Results for crystals with the half-Heusler structure: lattice parameter a and maximum zone-centre phonon frequency without LO shift

The table lists lattice parameter a and maximum zone-centre phonon frequency without LO shift for 8 crystals with the half-Heusler structure, calculated with PW91 in GPAW. Mean atomic mass is listed for reference. It is determined by the formula and not by the calculations.

| crystal | mean atomic mass (u) | a (Å) | max. phonon at Γ, no LO shift (cm⁻¹) |
|---|---|---|---|
| ZrNiSn | 89.5 | 6.14 | 220.2 |
| PdPtSi | 109.9 | 5.74 | 307.6 |
| NiPdSi | 64.4 | 5.55 | 338.9 |
| LuPtSb | 163.9 | 6.54 | 138.9 |
| YPtSb | 135.2 | 6.61 | 174.2 |
| TiNiSn | 75.1 | 5.94 | 243.5 |
| HfNiSn | 118.6 | 6.11 | 220.0 |
| LiZnN | 28.8 | 4.93 | 461.7 |

In general, where the lattice parameter a is larger, the maximum zone-centre phonon frequency without LO shift is lower. Compare ZrNiSn (lattice parameter a 6.14 Å, maximum zone-centre phonon frequency without LO shift 220.2 cm⁻¹) with HfNiSn (lattice parameter a 6.11 Å, maximum zone-centre phonon frequency without LO shift 220.0 cm⁻¹). Here the crystal with the larger lattice parameter a has the higher maximum zone-centre phonon frequency without LO shift. The largest value of maximum zone-centre phonon frequency without LO shift is found for LiZnN, the smallest for LuPtSb. The two values are 461.7 cm⁻¹ and 138.9 cm⁻¹. In the series TiNiSn 243.5 cm⁻¹, ZrNiSn 220.2 cm⁻¹, HfNiSn 220.0 cm⁻¹, one element is replaced by the next one down its group at each step, and the maximum zone-centre phonon frequency without LO shift falls at every step. The 3 crystals that contain platinum have a mean maximum zone-centre phonon frequency without LO shift of 206.9 cm⁻¹. The others have a mean of 296.9 cm⁻¹.